Defect formation energy and density of states near the Fermi level for carbon vacancies in crystals that contain carbon

We calculated defect formation energy and density of states near the Fermi level for 9 carbon vacancies in crystals that contain carbon. The method was PBE. The program was GPAW 26.7.0. The results are listed below.

| crystal | crystal structure | defect | defect formation energy (eV) | DOS within 0.4 eV of the Fermi level (states/eV per atom) |
|---|---|---|---|---|
| TaVC | P3m1 | C vacancy, cell of 26 atoms | 2.660 | 0.652 |
| TaVC2 | P4/mmm | C vacancy (next to 4 Ta and 2 V), cell of 31 atoms | 0.508 | 0.557 |
| MgZrCu2C2 | P4/mmm | C vacancy, cell of 23 atoms | -0.364 | 0.509 |
| TiVCN | R3m | C vacancy, cell of 27 atoms | 0.374 | 0.486 |
| TaNb2C3 | P-3m1 | C vacancy (next to 3 Nb and 3 Ta), cell of 23 atoms | 0.529 | 0.382 |
| TaNbCN | R3m | C vacancy, cell of 27 atoms | 1.080 | 0.356 |
| Ge4SnC | P3m1 | C vacancy, cell of 23 atoms | -2.443 | 0.312 |
| ZrC | rock salt | C vacancy, cell of 31 atoms | -0.740 | 0.226 |
| ZrHfC2 | P4/mmm | C vacancy (next to 4 Hf and 2 Zr), cell of 31 atoms | 1.267 | 0.205 |

The defect formation energy does not follow the density of states near the Fermi level in any clear way here. The defect formation energy ranges from -2.443 eV for the C vacancy in Ge4SnC to 2.660 eV for the C vacancy in TaVC.

The defects here are neutral. Atoms are exchanged with the pure elements in computing their energies.